## Calculated elastic constant C33, elastic constant C44 and longitudinal speed of sound of crystals of space group R3

This table gives calculated values of the elastic constant C33, elastic constant C44 and longitudinal speed of sound for 10 crystals of space group R3. The calculations were carried out with MACE-MPA-0 in MACE 0.3.16.

```
crystal        C33 (GPa)  C44 (GPa)  longitudinal speed of sound (km/s)
Hf2InCuO6            163         40                               5.015
TiRu2BiO6            206         32                               5.260
La3ScO6              157         33                               5.423
Ir3RuSi3Ge           431         92                               5.793
LuAl3O6              303         99                               7.389
MgHfAl2O6            259         86                               7.060
Li4TaNb2BiO12        199         62                               5.619
Ru4Si3Pb             195         79                               5.085
FeRuBi2O6            123         46                               4.280
La2LuAlO6            170         52                               5.414
```

In this set, Ir3RuSi3Ge stands at the top in elastic constant C33, with 431 GPa, and FeRuBi2O6 at the bottom, with 123 GPa. In general, the longitudinal speed of sound is higher where the elastic constant C33 is higher, with some exceptions. A case that does not fit is that of Ru4Si3Pb and La3ScO6. The elastic constant C33 is 195 GPa for Ru4Si3Pb and 157 GPa for La3ScO6, and the longitudinal speed of sound is 5.085 km/s and 5.423 km/s, so the crystal with the higher elastic constant C33 here has the lower longitudinal speed of sound.